### Computed mean nearest-neighbour distance and density of selected crystals that contain oxygen

This table gives the mean nearest-neighbour distance and density of 7 crystals that contain oxygen, as obtained from PET-OMat-S calculations carried out in UPET 0.3.1. No calculation is needed for the mean atomic mass, which follows from the formula.

| crystal | mean nearest-neighbour distance (Å) | mean atomic mass (u) | density (g/cm³) |
|---|---|---|---|
| Ba2Hf3PbO9 (P4/mmm) | 2.26 | 77.42 | 8.767 |
| Ba2ZrRuO6 (P4/mmm) | 2.22 | 56.29 | 6.548 |
| MgSnO2 (R3m) | 2.10 | 43.75 | 4.592 |
| MnInO3 (P6_3/mmc) | 2.01 | 43.55 | 5.936 |
| Lu2YAlO6 (R32) | 1.98 | 56.18 | 6.920 |
| ZrTiO4 (P4/nbm) | 1.93 | 33.85 | 5.214 |
| GeSiO3 (Amm2) | 1.76 | 29.74 | 4.099 |

- The highest density in the table belongs to Ba2Hf3PbO9, with 8.767 g/cm³, and the lowest density to GeSiO3, with 4.099 g/cm³.
- In most cases, a higher mean atomic mass goes together with a higher density.
- A comparison of Ba2ZrRuO6 with Lu2YAlO6 runs against this tendency: Ba2ZrRuO6 has a higher mean atomic mass (56.29 u against 56.18 u), and yet its density, 6.548 g/cm³, is lower than the 6.920 g/cm³ of Lu2YAlO6.
- Ba2ZrRuO6 is less dense than Lu2YAlO6 despite its heavier atoms. The reason is the volume per atom, 14.3 Å³ compared with 13.5 Å³, and because density is mean atomic mass divided by this volume, nothing else is needed to explain it.